Using CP2K at the LDA level, we obtain the band gaps of 8 crystals of space group Cmm2, listed in the table. We first relax all structures with PBE and then run the calculations on them. We take the mean atomic mass directly from the formula, not from the calculations. As a rule, LDA gives band gaps below the measured ones.

\begin{tabular}{lrr}
\hline
crystal & band gap (eV) & mean atomic mass (u) \\
\hline
Zn3Cd3Te2C2 & 0.000 & 81 \\
Zn3Cd3Se2C2 & 0.000 & 72 \\
Zn3Cd3C2S2 & 0.000 & 62 \\
Y2ScAl2In3N8 & 0.183 & 46 \\
Y2Al3In3N8 & 1.055 & 45 \\
Y2Sc3In3N8 & 1.172 & 48 \\
ScAlGa2N4 & 1.296 & 33 \\
Si2GeSnO8 & 1.890 & 31 \\
\hline
\end{tabular}

The 3 crystals that contain cadmium have a mean band gap of 0.000 eV, and the others have one of 1.119 eV. In most cases a higher mean atomic mass comes with a smaller band gap. Y2Sc3In3N8 departs from this tendency. Its mean atomic mass is higher than that of Y2ScAl2In3N8 (48 u against 46 u), but its band gap is larger (1.172 eV against 0.183 eV).